### Films with (10-10) faces: work function and density of states near the Fermi level

For 7 films with (10-10) faces, we collect here the work function and density of states near the Fermi level as obtained from WC calculations carried out in GPAW. The geometries were taken from an earlier relaxation with PBE.

```
crystal          crystal structure                     film  work function (eV)  DOS within 0.2 eV of the Fermi level (states/eV per atom)
ZrTa2C3(10-10)               P-3m1                    5.6 Å               4.563                                                       0.55
MnBi(10-10)                      –  11 Å, Bi at the surface               4.348                                                       0.52
Mn3Bi2As(10-10)                  –  11 Å, As at the surface               4.603                                                       0.48
Zr2BC(10-10)                  R-3m                    3.9 Å               3.567                                                       0.37
LiAg(10-10)                      –   8 Å, Li at the surface               3.436                                                       0.31
Li2Ag3Au(10-10)                  –   8 Å, Au at the surface               4.607                                                       0.29
HfSi(10-10)              NiAs type                   12.9 Å               4.548                                                       0.26
```

For these crystals, the density of states near the Fermi level and the work function appear to vary independently of one another. The largest work function in the table belongs to Li2Ag3Au(10-10) (4.607 eV), and the smallest to LiAg(10-10) (3.436 eV).